We calculated the Poisson's ratio and elastic constant C12 of 10 crystals that contain sulfur with HSE06, using VASP, and collected the results in the table.

| crystal | Poisson's ratio | C12 (GPa) |
|---|---|---|
| InCdPS (R3m) | 0.3150 | 45.68 |
| ScInS2 (R-3m) | 0.2664 | 26.09 |
| ScCdPS (R3m) | 0.3900 | 50.74 |
| ScCuS2 (R-3m) | 0.4041 | 33.14 |
| Al4CSN2 (I-42m) | 0.2463 | 116.89 |
| MgS (wurtzite) | 0.3428 | 49.78 |
| AlCd2AgS4 (I-42m) | 0.3533 | 54.02 |
| MgCdS2 (P-4m2) | 0.3504 | 34.75 |
| Cd2TeS (I-42d) | 0.3474 | 41.73 |
| ZrSiS4 (I4_1/amd) | 0.2864 | 30.63 |

Start with the extremes: the Poisson's ratio is highest for ScCuS2, at 0.4041, and lowest for Al4CSN2, at 0.2463. There is no clear tendency between elastic constant C12 and Poisson's ratio among these crystals.